**Computed distance to the site's neighbours and change in volume per atom for point defects in crystals that contain tin**

Here are 13 point defects in crystals that contain tin, each with its distance to the site's neighbours and change in volume per atom. The numbers come from calculations with PET-OMat-S+D3(BJ), run in UPET 0.3.1.

\begin{tabular}{lrrrr}
\hline
crystal & crystal structure & defect & mean distance to neighbours (Å) & change in volume (\%) \\
\hline
Zn2GeSnN4 & Pc & Sb-doped, cell of 32 atoms & 2.02 & 2.215 \\
SnPbO2 & P4/nmm & 12.5\% N, +1.6\% biaxial strain in the (001) plane & 2.30 & -0.667 \\
GeSn3Se8 & P-3m1 & V-doped, cell of 36 atoms & 2.51 & -1.933 \\
TiSn2S6 & P-3m1 & V-doped, cell of 36 atoms & 2.42 & -0.388 \\
HfSnS4 & P-3m1 & Nb-doped, cell of 24 atoms & 2.50 & -2.041 \\
Ge2SnN4 & R3m & Al-doped, cell of 28 atoms & 1.97 & 0.071 \\
Cu2ZnSnSe4 & I-4 & Ni-doped, cell of 40 atoms & 2.32 & -2.405 \\
SnP2O6 & R3 & 25\% Si & 1.61 & -2.704 \\
MoSnS4 & P-6m2 & 6.25\% Cl & 2.76 & 0.833 \\
PtSn2Se2S4 & P3m1 & 12.5\% Sb & 2.63 & -0.368 \\
HfSn3Se6S2 & P3m1 & P-doped, cell of 36 atoms & 2.57 & -1.373 \\
Ga4SnSb2Se & I-42m & Bi-doped, cell of 40 atoms & 2.72 & 0.574 \\
ZnSnO3 & R3c & Sb-doped, cell of 40 atoms & 2.03 & 0.006 \\
\hline
\end{tabular}

The distance to the site's neighbours is largest for MoSnS4 with 6.25% Cl (2.76 Å) and smallest for SnP2O6 with 25% Si (1.61 Å). Knowing the change in volume per atom of a crystal here says little about its distance to the site's neighbours. On average, the distance to the site's neighbours is 1.98 Å for the 3 crystals that contain oxygen. For the rest, it is 2.44 Å.